Computed mean nearest-neighbour distance, density and band gap for crystals of space group Cm that contain phosphorus

The table below lists the mean nearest-neighbour distance, density and band gap of 11 crystals of space group Cm that contain phosphorus, as calculated with PBEsol in VASP.

```
crystal	mean nearest-neighbour distance (Å)	density (g/cm³)	band gap (eV)
TaVP2O10	1.5718	4.4	1.641
AlB3P4	2.0070	2.8	0.289
Al3Ga2In3P3N5	2.0595	4.8	0.000
Al4GaAs2P3	2.3867	3.3	1.159
Al7As3P4	2.3883	3.0	1.306
AlGa2In2P5	2.3907	4.1	1.357
Ga3In3SbAs2P3	2.4752	5.1	0.000
Zn3In3As2PTe3	2.4910	5.5	0.322
GaIn5As5P	2.5512	5.4	0.000
GaIn4Sb3AsP	2.5923	5.5	0.000
In6Sb2As3P	2.7348	6.7	0.000
```

Crystals with a larger mean nearest-neighbour distance tend to have a higher density as well, although the relation is not strict. One departure from the trend concerns Al7As3P4 and TaVP2O10. With a mean nearest-neighbour distance of 2.3883 Å, Al7As3P4 lies above TaVP2O10 at 1.5718 Å, but its density, 3.0 g/cm³, is lower than that of TaVP2O10, 4.4 g/cm³. The highest density in the table belongs to In6Sb2As3P (6.7 g/cm³), the lowest to AlB3P4 (2.8 g/cm³).

The present calculations do not address whether all of these crystals can be made. Certain of them exist only on paper.